Elastic constant C44, Poisson's ratio, elastic constant C33 and elastic constant C13 of crystals that contain tin

Let's start with the table. It has 10 crystals that contain tin, and the elastic constant C44, Poisson's ratio, elastic constant C33 and elastic constant C13 for each come from calculations with PET-OMAD-S+D3(BJ) in UPET.

```
crystal	structure	C44 (GPa)	Poisson's ratio	C33 (GPa)	C13 (GPa)
Si7SnC8	R3m	125.8	0.204	501.99	65.0
Si4SnC5	P3m1	121.4	0.201	499.75	60.7
Si5SnC6	P31m	132.0	0.192	492.56	64.0
GeSn3O8	R-3	97.7	0.281	414.69	116.8
Mg4Si3SnN8	P3m1	63.9	0.284	284.96	83.4
MgSnN2	R3m	45.2	0.307	232.40	66.2
Mg4SiSn3N8	P3m1	42.3	0.327	200.92	84.6
MgSnN2	I-42d	89.9	0.307	180.29	112.7
Mg2SiSnN4	I-4	113.0	0.319	174.83	139.1
Cs2Sn2Br3Cl3	P4mm	4.4	0.314	61.32	6.3
```

Among these crystals, Mg4SiSn3N8 has the highest Poisson's ratio, 0.327, while Si5SnC6 has the lowest, 0.192. If you sort by Poisson's ratio, the elastic constant C33 mostly goes down, so a higher Poisson's ratio tends to come with a lower elastic constant C33. Not every crystal fits, though. Si7SnC8 has a Poisson's ratio of 0.204 against 0.192 for Si5SnC6, but its elastic constant C33, at 501.99 GPa, is higher than the 492.56 GPa of Si5SnC6. Take the 3 crystals that contain carbon. Their mean Poisson's ratio is 0.199. For the remaining crystals it's 0.306.